For 11 films that contain germanium, the density of states near the Fermi level and work function were computed with PBEsol, using GPAW. The results are given in the table.

| crystal | crystal structure | film | DOS within 0.2 eV of the Fermi level (states/eV per atom) | work function (eV) |
|---|---|---|---|---|
| SiGeC(11-20) | P3m1 | 9.9 Å | 0.3 | 4.46 |
| PdPt5Ge3(010) | Amm2 | 17.3 Å | 0.3 | 5.06 |
| AuGe2(311) | fluorite | 7.5 Å | 0.3 | 4.56 |
| Ni3SiGe2(001) | – | 9 Å, Si at the surface | 0.4 | 4.45 |
| Pt2SiGe(010) | – | 12 Å, Ge at the surface | 0.5 | 4.71 |
| WGe2(110) | I4/mmm | 14.0 Å | 0.6 | 4.47 |
| TaSiGe(0001) | P3_212 | 13.3 Å | 0.6 | 4.36 |
| CdCoNiGe(110) | P4mm | 8.0 Å | 0.7 | 4.59 |
| Ba2SiGe(010) | – | 8 Å, Si at the surface | 0.9 | 3.11 |
| Ba6SiGe3Sb2(010) | – | 8 Å, Sb at the surface | 0.9 | 3.21 |
| Ti2SiGe(010) | C2/m | 9.1 Å | 0.9 | 4.12 |

The density of states near the Fermi level and the work function tend to move in opposite directions here: a higher density of states near the Fermi level usually comes with a smaller work function. CdCoNiGe(110) and Ni3SiGe2(001) go against this trend. CdCoNiGe(110) has the higher density of states near the Fermi level of the two (0.7 states/eV per atom against 0.4 states/eV per atom), yet its work function (4.59 eV) is larger than that of Ni3SiGe2(001) (4.45 eV). The same kind of deviation appears when Pt2SiGe(010) is compared with SiGeC(11-20). The density of states near the Fermi level is higher for Pt2SiGe(010) than for SiGeC(11-20), at 0.5 states/eV per atom and 0.3 states/eV per atom respectively, whereas the work function is larger for Pt2SiGe(010) than for SiGeC(11-20), at 4.71 eV against 4.46 eV. PdPt5Ge3(010) has the largest work function in the table (5.06 eV), and Ba2SiGe(010) the smallest (3.11 eV). Averaged over the 7 crystals that contain silicon, the work function is 4.06 eV. For the remaining crystals the mean is 4.67 eV.